With PBEsol in VASP, the bulk modulus and Debye temperature were calculated for 10 crystals that contain tellurium. The results are listed in the table.

```
crystal             bulk modulus (GPa)  elastic Debye temperature (K)
Cs2TeBr6 (Fm-3m)                    12                            120
InTlTeS4 (I-4)                      19                            171
Tl2Bi2Te3Se (Cm)                    36                            165
InCdBiTe (R3m)                      38                            152
MgMn3Te4 (P-43m)                    42                            161
Cd4Te3Se (Amm2)                     44                            165
Mg2Cd2TeSe3 (P3m1)                  46                            189
CdPb3Te4 (Pm-3m)                    47                            180
In3AuP2Te2 (P-4m2)                  57                            197
Zn4TeSeS2 (P3m1)                    66                            284
```

In most cases, a higher bulk modulus goes with a higher Debye temperature. Exceptions may occur. One exception is MgMn3Te4 compared with InTlTeS4: MgMn3Te4 has the higher bulk modulus of the two (42 GPa against 19 GPa), yet its Debye temperature is lower (161 K against 171 K). The bulk modulus ranges from 12 GPa for Cs2TeBr6 to 66 GPa for Zn4TeSeS2.